### Calculated density of states near the Fermi level, change in volume per atom and distance to the site's neighbours of point defects in crystals that contain arsenic

For 18 point defects in crystals that contain arsenic, the density of states near the Fermi level, change in volume per atom and distance to the site's neighbours are given in the following table. The values were obtained from calculations with PBEsol in VASP 6.6.1.

| crystal | crystal structure | defect | DOS within 0.4 eV of the Fermi level (states/eV per atom) | change in volume (%) | mean distance to neighbours (Å) |
|---|---|---|---|---|---|
| RbFe2As2 | I4/mmm | K-doped, cell of 25 atoms | 0.780 | -0.8 | 3.7242 |
| SrFe2As2 | I4/mmm | 10% Sn | 0.699 | 0.7 | 2.4737 |
| CaFe2As2 | I4/mmm | Ge-doped, cell of 25 atoms | 0.649 | 0.0 | 2.3106 |
| Na2Mn2AsP | P4mm | Sb-doped, cell of 24 atoms | 0.601 | 4.6 | 2.5694 |
| BaCu2AsP | I4mm | Sb-doped, cell of 25 atoms | 0.450 | 1.7 | 2.6218 |
| Nb2AsP | Cm | 8.33% Hf | 0.398 | 1.0 | 2.6124 |
| Cu3AsS4 | P-43m | Ag-doped, cell of 32 atoms | 0.391 | 1.8 | 2.4459 |
| Nb2AsC | P6_3/mmc | B-doped, cell of 32 atoms | 0.338 | 0.5 | 2.2553 |
| TaNbAsP | Imm2 | 20% Sn | 0.308 | 2.1 | 2.6995 |
| Mg3Sb2As2P2 | Cmm2 | 12.5% Si | 0.285 | -0.4 | 2.7595 |
| In2AsN | P3m1 | 16.7% Cd | 0.226 | -0.4 | 2.2775 |
| Li2Mg3As2Se | P4/mmm | I-doped, cell of 32 atoms | 0.163 | 1.9 | 2.8805 |
| Ga2InSbAs2 | P3m1 | 25% Cd | 0.158 | 2.0 | 2.7377 |
| YAs | rock salt | P-doped, cell of 32 atoms | 0.120 | -0.5 | 2.8381 |
| B5As2N3 | R3m | 25% Sn | 0.118 | 2.1 | 2.6972 |
| Ga2SbAs | R3m | 6.25% Si | 0.107 | 0.3 | 2.5191 |
| Al4SbAs2N | Pmm2 | P-doped, cell of 32 atoms | 0.102 | -0.7 | 2.3638 |
| Ga3SbAsP | P3m1 | Si-doped, cell of 24 atoms | 0.092 | -2.8 | 2.3738 |

For K-doped RbFe2As2, the density of states near the Fermi level is highest in the table, at 0.780 states/eV per atom. For Si-doped Ga3SbAsP, it is lowest, at 0.092 states/eV per atom. A clear link between change in volume per atom and density of states near the Fermi level is not apparent in this set of crystals. When the mean density of states near the Fermi level is taken separately, 0.709 states/eV per atom is obtained for the 3 crystals that contain iron and 0.257 states/eV per atom for the others.